**Results for tellurium vacancies in crystals that contain tellurium: outward shift of the neighbours and maximum gap near the Fermi level**

We ran rVV10 calculations in the unnamed plane-wave code for 8 tellurium vacancies in crystals that contain tellurium. The table gives the resulting outward shift of the neighbours and maximum gap near the Fermi level for each of them.

| crystal | crystal structure | defect | mean outward shift of neighbours (Å) | max. gap near the Fermi level (eV) |
|---|---|---|---|---|
| GeBi4Te7 | P-3m1 | Te vacancy (site 2 of 4), cell of 35 atoms | -0.141 | 0.22 |
| Bi2Sb2Te5S | Cm | Te vacancy (site 1 of 5), cell of 29 atoms | -0.224 | 0.23 |
| GeBiSb3Te7 | P3m1 | Te vacancy (site 5 of 7), cell of 35 atoms | -0.059 | 0.30 |
| W2Mo2Te5Se2S | Cm | Te vacancy (site 5 of 5), cell of 23 atoms | -0.129 | 0.30 |
| W2TeSe3 | P-3m1 | Te vacancy, cell of 35 atoms | -0.162 | 0.33 |
| GeSb2Te2S2 | R3m | Te vacancy (3-fold site), cell of 27 atoms | -0.178 | 0.34 |
| WMo3Te8 | P-6m2 | Te vacancy (site 1 of 4), cell of 35 atoms | 0.482 | 0.38 |
| ThTe2I2 | C2/m | Te vacancy (site 2 of 2), cell of 29 atoms | -1.346 | 0.66 |

The largest maximum gap near the Fermi level in the table belongs to the Te vacancy in ThTe2I2, with 0.66 eV, and the smallest to the Te vacancy in GeBi4Te7, with 0.22 eV. Knowing the outward shift of the neighbours of a crystal here does not tell you much about its maximum gap near the Fermi level.